# A table of mean nearest-neighbour distance and surface energy for films with (100) faces

Below are 20 films with (100) faces with their mean nearest-neighbour distance and surface energy, each calculated with rigid-ion Morse using LAMMPS.

| crystal | crystal structure | film | mean nearest-neighbour distance (Å) | surface energy (J/m²) |
|---|---|---|---|---|
| Al2O3(100) | C2/m | 17.2 Å | 1.74 | 1.73 |
| BaSrTiO4(100) | I4mm | 7.9 Å | 2.15 | 1.07 |
| Sc2O3(100) | C2/m | 22.5 Å | 2.07 | 1.71 |
| TiSiO4(100) | Cmmm | 9.4 Å | 1.79 | 2.02 |
| ZnSnO3(100) | C2/m | 19.0 Å | 1.96 | 1.03 |
| ZnGeO3(100) | Pnma | 7.6 Å | 1.85 | 1.70 |
| ZrO2(100) | P4_2/mnm | 7.4 Å | 2.06 | 2.51 |
| GdScO3(100) | Pnma | 11.5 Å | 2.12 | 1.43 |
| MgSiO3(100) | C2/m | 6.3 Å | 1.71 | 0.87 |
| SnSiO4(100) | Pmn2_1 | 7.5 Å | 1.74 | 1.94 |
| TiGeO4(100) | Cmmm | 6.4 Å | 1.81 | 1.71 |
| GeO2(100) | rutile | 11.2 Å | 1.83 | 2.10 |
| TiO2(100) | C2/m | 11.8 Å | 1.83 | 1.27 |
| GeSnO4(100) | P-42_1m | 7.0 Å | 1.83 | 2.04 |
| ZnO(100) | P4_2/mnm | 5.6 Å | 1.89 | 0.94 |
| MgZnO2(100) | Cmmm | 7.9 Å | 1.89 | 2.89 |
| Mg3Zn2O5(100) | C2/m | 8.6 Å | 1.98 | 2.78 |
| Sr2TiSnO6(100) | P4/mbm | 11.3 Å | 2.05 | 1.66 |
| MgZn3O4(100) | Imm2 | 3.5 Å | 1.97 | 1.12 |
| SnO2(100) | I4_1/amd | 8.0 Å | 1.97 | 1.80 |

Across the table, the mean nearest-neighbour distance does not follow the surface energy in any obvious way. Of all the crystals listed, BaSrTiO4(100) has the largest mean nearest-neighbour distance (2.15 Å) and MgSiO3(100) the smallest (1.71 Å).